**Density, mean nearest-neighbour distance and density of states near the Fermi level of crystals of three elements, computed values**

For 12 crystals of three elements, the density, mean nearest-neighbour distance and density of states near the Fermi level given here were obtained from LDA calculations carried out with SIESTA.

```
crystal            density (g/cm³)  mean nearest-neighbour distance (Å)  DOS within 0.2 eV of the Fermi level (states/eV per atom)
TaIrSi2 (Pmc2_1)            12.639                               2.4025                                                       0.32
Sc3FeC4 (Immm)               4.699                               1.8551                                                       0.39
Pt3Se5S (Cm)                 9.663                               2.4786                                                       0.23
LiNi2Si (Heusler)            6.340                               2.3491                                                       0.55
TaCo2Rh (P4/mmm)            13.663                               2.5761                                                       0.85
ScHfCu2 (P4/mmm)             9.279                               2.7197                                                       1.06
Ga3AsN2 (Imm2)               6.072                               2.0258                                                       0.05
SrIrAs (P6_3/mmc)            8.877                               2.6915                                                       0.76
Ca2NbO4 (I4/mmm)             4.335                               2.0357                                                       0.35
HfNb3Si4 (Pm)                7.753                               2.4964                                                       0.50
ZrHfC2 (R-3m)                9.959                               2.2988                                                       0.15
AlCuH4 (Cmmm)                3.374                               1.7692                                                       0.02
```

The density ranges from 3.374 g/cm³ for AlCuH4 up to 13.663 g/cm³ for TaCo2Rh. The density and the mean nearest-neighbour distance tend to rise together: where the density is higher, the mean nearest-neighbour distance is mostly larger too. TaIrSi2 and SrIrAs go against this: TaIrSi2 has the higher density of the two (12.639 g/cm³ against 8.877 g/cm³), yet its mean nearest-neighbour distance is smaller (2.4025 Å against 2.6915 Å).